Calculated formation energy and volume per atom of crystals of space group P4mm that contain palladium

We calculate the formation energy and volume per atom of 12 crystals of space group P4mm that contain palladium with PET-OMat-S, using UPET 0.3.1, and collect the results in the table below. The protocol does not test whether every crystal here can be made. Some are known only from calculations.

| crystal | formation energy (eV/atom) | volume per atom (Å³) |
|---|---|---|
| Ba2Pd4Bi3P | -0.558 | 26.29 |
| Ba2Pd4Sb3P | -0.705 | 24.99 |
| Ba2Pd4As3P | -0.757 | 22.37 |
| ZrInAuPd | -0.522 | 19.80 |
| Pd2SiGe | -0.427 | 15.29 |
| NiPdSiGe | -0.326 | 13.90 |
| Ni3PdPt4 | -0.051 | 13.88 |
| Fe2PdPt | -0.100 | 13.86 |
| Co2AgPd2Si5 | -0.159 | 13.52 |
| AlGaNiPd | -0.599 | 13.50 |
| CoNiPdPt | -0.035 | 13.30 |
| MnFeNiPd | -0.056 | 13.06 |

The volume per atom and the formation energy tend to run in opposite directions: where the volume per atom is larger, the formation energy is usually lower. NiPdSiGe departs from this tendency. Its volume per atom is larger than that of AlGaNiPd (13.90 Å³ against 13.50 Å³), but its formation energy is higher (-0.326 eV/atom against -0.599 eV/atom). The volume per atom barely separates Co2AgPd2Si5 (13.52 Å³) from AlGaNiPd (13.50 Å³), while the formation energy does: -0.159 eV/atom against -0.599 eV/atom.